Calculated density, volume per atom and minimum direct gap of crystals of two elements

For 13 crystals of two elements I computed density, volume per atom and minimum direct gap at the PW91 level in SIESTA. The table gives the values. The column with the mean atomic mass comes from the formulas, not from the calculations.

```
crystal             density (g/cm³)  mean atomic mass (u)  volume per atom (Å³)  minimum direct gap (eV)
CO2 (P3_221)                    3.3                 14.67                 7.367                     6.12
NaCl (rock salt)                2.1                 29.22                23.144                     5.09
SrBr2 (fluorite)                4.0                 82.48                34.469                     4.76
HfO2 (I4_1/amd)                 8.2                 70.16                14.257                     4.57
HfO2 (P2_1/c)                   9.9                 70.16                11.757                     4.01
SrH2 (Pnma)                     3.3                 29.88                14.998                     3.90
Lu2O3 (Ia-3)                    9.3                 79.59                14.277                     3.57
MgH2 (Pnma)                     1.7                  8.77                 8.331                     3.43
Si3N4 (Fd-3m)                   3.9                 20.04                 8.537                     3.30
MgTe (zinc blende)              3.6                 75.95                34.878                     2.41
GaP (zinc blende)               3.9                 50.35                21.228                     1.54
Au2O3 (Fdd2)                   10.6                 88.39                13.805                     0.94
Si9Ge (I-4m2)                   2.6                 32.54                21.043                     0.57
```

In most cases I see a higher density go along with a higher mean atomic mass. An exception is SrBr2: its mean atomic mass (82.48 u) is higher than that of HfO2 (P2_1/c) (70.16 u), yet its density (4.0 g/cm³) is lower than that of HfO2 (P2_1/c) (9.9 g/cm³). SrBr2 has the heavier atoms but is less dense than HfO2 (P2_1/c). The reason is the volume: each atom of SrBr2 takes up 34.469 Å³, against 11.757 Å³ in HfO2 (P2_1/c), and density is mean atomic mass divided by volume per atom. I also find the tendency broken by Si9Ge and Si3N4. The mean atomic mass of Si9Ge is higher, 32.54 u compared with 20.04 u, but its density of 2.6 g/cm³ is lower than the 3.9 g/cm³ of Si3N4. Although the atoms of Si9Ge are heavier than those of Si3N4, Si9Ge is the less dense of the two. This follows from the volume per atom, which is 21.043 Å³ for Si9Ge and 8.537 Å³ for Si3N4. Since density is mean atomic mass over that volume, the extra room outweighs the extra mass. Averaged over the 5 crystals that contain oxygen, the density is 8.3 g/cm³, against 3.1 g/cm³ for the remaining ones. I find the highest density for Au2O3 (10.6 g/cm³) and the lowest for MgH2 (1.7 g/cm³).